Calculated maximum zone-centre phonon frequency without LO shift, density and Young's modulus, crystals of space group Cm

I computed maximum zone-centre phonon frequency without LO shift, density and Young's modulus for 8 crystals of space group Cm with MACE-MPA-0, using MACE. The results are in the table.

```
crystal,"max. phonon at Γ, no LO shift (cm⁻¹)",density (g/cm³),Young's modulus (GPa)
MgTiSe3,278.7,4.47,44.2
AlGa7Sb3As5,312.7,5.04,70.9
Ga5Sb2As2P,331.3,5.07,77.0
Ga3SbAsP,338.0,4.95,84.1
Zn3CuO4,496.4,5.46,84.5
TaW2N3,502.4,16.00,418.9
ScBSb2,733.0,5.70,55.2
HfIn2GeO7,867.1,6.12,107.2
```

HfIn2GeO7 has the highest maximum zone-centre phonon frequency without LO shift in the table, 867.1 cm⁻¹. MgTiSe3 has the lowest, 278.7 cm⁻¹. A higher density tends to go with a higher maximum zone-centre phonon frequency without LO shift, though not in every case. Compare AlGa7Sb3As5 and Ga3SbAsP. The density of AlGa7Sb3As5 is higher (5.04 g/cm³ against 4.95 g/cm³), but its maximum zone-centre phonon frequency without LO shift, 312.7 cm⁻¹, is lower than that of Ga3SbAsP, 338.0 cm⁻¹. I split the table: 3 crystals contain arsenic, with a mean maximum zone-centre phonon frequency without LO shift of 327.3 cm⁻¹. The rest have a mean of 575.5 cm⁻¹.